## Computed formation energy, density and volume per atom of crystals of space group C2/m

The formation energy, density and volume per atom of 13 crystals of space group C2/m were calculated with PBE in GPAW and are listed below.

```
crystal,formation energy (eV/atom),density (g/cm³),volume per atom (Å³)
HfTi2SnS8,-1.0856,4.06,22.1
TlAu3S2,-0.0608,8.75,27.2
CsAuBr3,-0.9959,5.08,37.2
NbCuO3,-1.9427,4.34,15.7
WSiGe,-0.1188,10.82,14.6
YAlO3,-3.1020,4.51,12.1
NbWSi4,-0.4071,7.56,14.2
HfTiC2,-0.8799,9.05,11.5
Zr2Si3GeN8,-0.6289,5.03,10.6
YSc5N6,-1.8478,4.58,12.0
Cu2PdPt,-0.1257,12.75,14.0
CsLi2AuS2,-0.9385,3.43,32.9
ScIn3Cu4O8,-1.4141,5.75,13.9
```

Crystals with a higher density mostly have a higher formation energy as well. This does not hold for YSc5N6 and CsLi2AuS2. The density of YSc5N6, 4.58 g/cm³, exceeds the 3.43 g/cm³ of CsLi2AuS2, but the formation energy of YSc5N6 is lower: -1.8478 eV/atom against -0.9385 eV/atom. Similar density, different formation energy: YAlO3 has 4.51 g/cm³ and -3.1020 eV/atom, YSc5N6 has 4.58 g/cm³ and -1.8478 eV/atom.